Using LDA as implemented in CP2K 2026.2, the band gap, ionisation energy and electron affinity were computed for 6 films that contain calcium. The table summarizes these values. All structures had first been relaxed using PBEsol, and these calculations start from the relaxed geometries.

\begin{tabular}{lrrrrr}
\hline
crystal & crystal structure & film & band gap (eV) & ionisation energy (eV) & electron affinity (eV) \\
\hline
Ca2Y2As2C(11-20) & P-6m2 & 4.2 Å & 0.2 & 3.18 & 3.014 \\
CaAgSb(010) & Pnma & 9.1 Å & 0.3 & 3.97 & 3.651 \\
Ca2SbCl(11-20) & P3m1 & 6.9 Å & 0.9 & 4.01 & 3.139 \\
CaZrS3(010) & Pnma & 5.5 Å & 1.6 & 6.25 & 4.622 \\
Rb2CaH4(001) & I4/mmm & 21.9 Å & 2.8 & 4.28 & 1.523 \\
CaMgO4(001) & P2\_1/c & 7.7 Å & 2.9 & 4.77 & 1.847 \\
\hline
\end{tabular}

Among the crystals in the table, CaZrS3(010) has the highest ionisation energy, at 6.25 eV, and Ca2Y2As2C(11-20) the lowest, at 3.18 eV. The band gap and the ionisation energy tend to rise together: most crystals with a larger band gap also have a higher ionisation energy. Not every pair follows this rule. With 2.8 eV against 1.6 eV, Rb2CaH4(001) has a larger band gap than CaZrS3(010), but its ionisation energy is lower: 4.28 eV compared with 6.25 eV.